Calculated values of distance to the site's neighbours and change in volume per atom follow for 18 tin-doped crystals. Method: SevenNet-0. Program: SevenNet.

```json
[
  {"crystal": "SiO2", "crystal structure": "C2/c", "defect": "Sn-doped, cell of 24 atoms", "mean distance to neighbours (Å)": 1.9374, "change in volume (%)": 6.77},
  {"crystal": "MgZn4O5", "crystal structure": "C2/m", "defect": "Sn-doped, cell of 30 atoms", "mean distance to neighbours (Å)": 2.3839, "change in volume (%)": 5.56},
  {"crystal": "PdSi", "crystal structure": "P2_13", "defect": "Sn-doped, cell of 32 atoms", "mean distance to neighbours (Å)": 3.0580, "change in volume (%)": 3.48},
  {"crystal": "CoSi2", "crystal structure": "fluorite", "defect": "Sn-doped, cell of 24 atoms", "mean distance to neighbours (Å)": 2.4321, "change in volume (%)": 3.18},
  {"crystal": "AlCu3", "crystal structure": "Cu3Au type", "defect": "Sn-doped, cell of 32 atoms", "mean distance to neighbours (Å)": 2.7188, "change in volume (%)": 2.81},
  {"crystal": "SiC", "crystal structure": "wurtzite", "defect": "Sn-doped, cell of 48 atoms", "mean distance to neighbours (Å)": 2.0972, "change in volume (%)": 2.13},
  {"crystal": "NbP", "crystal structure": "I4_1md", "defect": "Sn-doped, cell of 36 atoms", "mean distance to neighbours (Å)": 2.7360, "change in volume (%)": 1.96},
  {"crystal": "Hf3Ti3C2N4", "crystal structure": "Cm", "defect": "Sn-doped, cell of 36 atoms", "mean distance to neighbours (Å)": 2.3366, "change in volume (%)": 1.69},
  {"crystal": "LaSc2RuO6", "crystal structure": "R3", "defect": "Sn-doped, cell of 40 atoms", "mean distance to neighbours (Å)": 2.1299, "change in volume (%)": 1.22},
  {"crystal": "Zn3Al2Se6", "crystal structure": "R3", "defect": "Sn-doped, cell of 44 atoms", "mean distance to neighbours (Å)": 2.6586, "change in volume (%)": 1.06},
  {"crystal": "Si14GeC", "crystal structure": "P3m1", "defect": "Sn-doped, cell of 64 atoms", "mean distance to neighbours (Å)": 2.5390, "change in volume (%)": 0.94},
  {"crystal": "InCuSe2", "crystal structure": "I-42d", "defect": "Sn-doped, cell of 32 atoms", "mean distance to neighbours (Å)": 2.7062, "change in volume (%)": 0.48},
  {"crystal": "AlGaIn2S6", "crystal structure": "R3", "defect": "Sn-doped, cell of 30 atoms", "mean distance to neighbours (Å)": 2.7137, "change in volume (%)": 0.48},
  {"crystal": "In2O3", "crystal structure": "Ia-3", "defect": "Sn-doped, cell of 40 atoms", "mean distance to neighbours (Å)": 2.1281, "change in volume (%)": 0.25},
  {"crystal": "ZrO2", "crystal structure": "P2_1/c", "defect": "Sn-doped, cell of 24 atoms", "mean distance to neighbours (Å)": 2.1850, "change in volume (%)": 0.25},
  {"crystal": "Zr2InN", "crystal structure": "P6_3/mmc", "defect": "Sn-doped, cell of 32 atoms", "mean distance to neighbours (Å)": 3.2251, "change in volume (%)": -0.10},
  {"crystal": "Zr2InC", "crystal structure": "P6_3/mmc", "defect": "Sn-doped, cell of 32 atoms", "mean distance to neighbours (Å)": 3.2707, "change in volume (%)": -0.18},
  {"crystal": "BiVO4", "crystal structure": "I4_1/a", "defect": "Sn-doped, cell of 24 atoms", "mean distance to neighbours (Å)": 2.3162, "change in volume (%)": -3.44}
]
```

In this set, the change in volume per atom does not follow the distance to the site's neighbours in any clear way. The smallest distance to the site's neighbours is that of Sn-doped SiO2, 1.9374 Å. The largest is that of Sn-doped Zr2InC, 3.2707 Å.